# Computed minimum direct gaps for a set of crystals of two elements

This memo collects calculated minimum direct gaps for 7 crystals of two elements. The calculations were run with HSE03 in the unnamed code. All calculations used structures that had been relaxed beforehand with PBEsol. The mean atomic mass is taken from the formula of each crystal and was not calculated.

```
crystal,structure,minimum direct gap (eV),mean atomic mass (u)
SiO2,P4_12_12,7.10,20
MgO,wurtzite,4.86,20
TiO2,I4/m,3.55,27
ZrO2,fluorite,5.20,41
GaN,wurtzite,2.98,42
SnO2,rutile,2.51,50
FeSe2,Pnnm,1.90,71
```

The minimum direct gap ranges from 1.90 eV for FeSe2 to 7.10 eV for SiO2. The mean atomic mass and the minimum direct gap mostly move in opposite directions. A crystal with a higher mean atomic mass usually has a smaller minimum direct gap. Compare ZrO2 and MgO: the mean atomic mass is higher for ZrO2 (41 u as opposed to 20 u), yet the minimum direct gap of ZrO2 is larger, at 5.20 eV against 4.86 eV.